Here we collect 11 crystals of space group Cm. For each, the longitudinal speed of sound, shear modulus, bulk modulus and density were calculated with MACE-MPA-0, using MACE.

| crystal | longitudinal speed of sound (km/s) | shear modulus (GPa) | bulk modulus (GPa) | density (g/cm³) |
|---|---|---|---|---|
| ZnCdGe2O4 | 2.5 | 9.6 | 19.1 | 5.004 |
| GaIn5Sb3As3 | 3.6 | 19.3 | 45.1 | 5.356 |
| SiGe7Sn2 | 4.5 | 29.2 | 62.6 | 5.126 |
| Al3Ga4As7 | 5.2 | 34.2 | 72.9 | 4.457 |
| Al5Ga3As7P | 5.6 | 35.7 | 78.4 | 4.036 |
| Al2Ga2InAsP4 | 6.0 | 39.8 | 82.7 | 3.759 |
| Zn6TeSO4 | 4.8 | 30.6 | 87.5 | 5.511 |
| MgZnCd2O4 | 5.0 | 26.6 | 99.7 | 5.399 |
| Zn5CuO6 | 5.6 | 33.6 | 126.8 | 5.449 |
| Ni7PdSi8 | 6.4 | 70.6 | 160.8 | 6.199 |
| Zr4Hf2C3N3 | 7.6 | 183.4 | 268.1 | 8.938 |

For the density, the two extremes are Zr4Hf2C3N3, at 8.938 g/cm³, and Al2Ga2InAsP4, at 3.759 g/cm³. There is a general tendency for the density to be higher in crystals whose bulk modulus is higher. An exception appears with Al2Ga2InAsP4 and GaIn5Sb3As3. The density of Al2Ga2InAsP4 is lower (3.759 g/cm³, against 5.356 g/cm³ for GaIn5Sb3As3), even though Al2Ga2InAsP4 has the higher bulk modulus (82.7 GPa, against 45.1 GPa). If we separate out the 3 crystals that contain aluminium, their density averages 4.084 g/cm³. For the rest, the average is 5.873 g/cm³.